Calculated formation energy, density and volume per atom of crystals that contain tungsten

The table lists the formation energy, density and volume per atom of 17 crystals that contain tungsten. All values were calculated with revPBE in SIESTA.

| crystal | formation energy (eV/atom) | density (g/cm³) | volume per atom (Å³) |
|---|---|---|---|
| NiW (CsCl type) | 0.345 | 14.7 | 13.70 |
| Nb2W3 (I4/mmm) | −0.045 | 14.4 | 17.05 |
| VWC2 (P-3m1) | −0.117 | 10.6 | 10.17 |
| NbRe2WP4 (Pmm2) | −0.396 | 10.8 | 14.90 |
| FeNiW4B4 (C2/m) | −0.431 | 14.1 | 10.52 |
| WMo7N8 (Cm) | −0.473 | 9.8 | 10.27 |
| Li2WGeO6 (P4/m) | −1.842 | 5.7 | 10.68 |
| ReWO6 (P4/mmm) | −1.885 | 7.0 | 13.85 |
| WMoO6 (R-3m) | −1.955 | 5.5 | 14.13 |
| VWO5 (I4mm) | −2.009 | 4.4 | 17.09 |
| WO3 (P6/mmm) | −2.025 | 6.2 | 15.53 |
| WO3 (P4/ncc) | −2.056 | 6.6 | 14.60 |
| WO3 (ReO3 type) | −2.087 | 6.8 | 14.14 |
| NbWO4 (Cmmm) | −2.130 | 8.0 | 11.78 |
| HfWO4 (Cmmm) | −2.438 | 9.5 | 12.39 |
| ZrWO5 (I4mm) | −2.467 | 4.2 | 20.16 |
| Li2HfWO6 (P4/m) | −2.482 | 6.6 | 11.96 |

A higher density usually goes with a higher formation energy in this table. Not all pairs follow the trend. HfWO4 has a higher density than Li2WGeO6 (9.5 g/cm³ vs. 5.7 g/cm³). Its formation energy is lower, though: −2.438 eV/atom vs. −1.842 eV/atom. The formation energy spans from −2.482 eV/atom for Li2HfWO6 to 0.345 eV/atom for NiW. Group 1: the 11 crystals that contain oxygen, mean formation energy −2.125 eV/atom. Group 2: all others, mean formation energy −0.186 eV/atom. revPBE usually gives volumes slightly larger than measured ones. Densities therefore come out slightly too low.